Molybdenum-doped crystals that contain oxygen and their calculated distance to the site's neighbours and change in volume per atom

Calculations with PBE in the unnamed code supply the distance to the site's neighbours and change in volume per atom of the 9 molybdenum-doped crystals that contain oxygen shown below.

| crystal | crystal structure | defect | mean distance to neighbours (Å) | change in volume (%) |
|---|---|---|---|---|
| TaNb2BiO10 | Amm2 | Mo-doped, cell of 28 atoms | 1.864 | 0.818 |
| V2ZnO6 | C2 | Mo-doped, cell of 36 atoms | 1.756 | 1.593 |
| Ba3LiRu2O9 | P6_3/mmc | Mo-doped, cell of 30 atoms | 1.954 | 0.788 |
| KSbO3 | R-3 | Mo-doped, cell of 40 atoms | 1.982 | −0.196 |
| V2AlO4 | I4_1/amd | Mo-doped, cell of 28 atoms | 2.142 | 0.596 |
| IrWO5 | Amm2 | Mo-doped, cell of 28 atoms | 1.954 | −0.087 |
| HfTi2WO8 | Cmm2 | Mo-doped, cell of 24 atoms | 2.084 | 0.632 |
| NaLiNbSbO6 | R3 | Mo-doped, cell of 40 atoms | 1.981 | 0.254 |
| Mn5O8 | C2/m | Mo-doped, cell of 26 atoms | 1.905 | 9.667 |

- Taken as a whole, the table shows a smaller change in volume per atom for crystals whose distance to the site's neighbours is larger.
- Compare Mo-doped HfTi2WO8 and Mo-doped IrWO5: the distance to the site's neighbours is larger for Mo-doped HfTi2WO8 (2.084 Å against 1.954 Å), whereas the change in volume per atom of Mo-doped HfTi2WO8 is larger (0.632 % against −0.087 %). This does not follow the tendency.
- Another departure concerns Mo-doped V2AlO4 and Mo-doped KSbO3. Although Mo-doped V2AlO4 possesses the larger distance to the site's neighbours of the two, 2.142 Å as opposed to 1.982 Å, its change in volume per atom of 0.596 % is larger than that of Mo-doped KSbO3, which is −0.196 %.
- The values of distance to the site's neighbours lie between 1.756 Å, found for Mo-doped V2ZnO6, and 2.142 Å, found for Mo-doped V2AlO4.